**Crystals that contain magnesium: calculated band gap, heat capacity at 300 K and elastic constant C33**

The band gap, heat capacity at 300 K and elastic constant C33 shown in the table for 17 crystals that contain magnesium are not measured but computed, using PBEsol as implemented in VASP 6.6.1.

```
crystal    structure  band gap (eV)  isobaric heat capacity at 300 K (J/(K·mol of atoms))  C33 (GPa)
CaMgO2          R-3m          4.316                                                  20.5     274.81
MgTiO3           R-3          3.592                                                  18.6     270.69
MgPt         WC type          0.000                                                  24.1     249.70
MgCdO2        P4/mmm          0.315                                                  22.2     241.06
MgO         P4_2/mnm          3.368                                                  18.3     208.18
CaMgGe2O6        R-3          3.973                                                  18.5     175.83
MgCO3           R-3c          4.965                                                  15.3     150.30
MgSc       CsCl type          0.000                                                  24.5     125.63
MgSiSe3          R-3          0.715                                                  23.3     107.10
MgO         wurtzite          3.368                                                  18.3     105.05
YMg        CsCl type          0.000                                                  24.9      96.90
MgGeSe3          R-3          0.000                                                  24.1      88.68
Mg3Sb2         P-3m1          0.180                                                  24.2      81.59
MgS         wurtzite          3.314                                                  22.0      77.73
MgTe        wurtzite          2.387                                                  23.5      56.17
Mg2ZnTe3       I-4m2          1.751                                                  23.7      54.43
MgCd2Te3       I-4m2          1.154                                                  24.1      48.90
```

YMg stands out with a heat capacity at 300 K of 24.9 J/(K·mol of atoms), the highest in the table, while the heat capacity at 300 K of MgCO3, at 15.3 J/(K·mol of atoms), is the lowest. Crystals with a larger band gap tend to have a lower heat capacity at 300 K, although this is a tendency rather than a strict rule.

Compare CaMgO2 with MgO (P4_2/mnm): CaMgO2 has the larger band gap, 4.316 eV against 3.368 eV, while its heat capacity at 300 K of 20.5 J/(K·mol of atoms) is higher than the 18.3 J/(K·mol of atoms) of MgO (P4_2/mnm). Averaged over the 7 crystals that contain oxygen, the heat capacity at 300 K comes to 18.8 J/(K·mol of atoms). The remaining crystals give a mean of 23.8 J/(K·mol of atoms).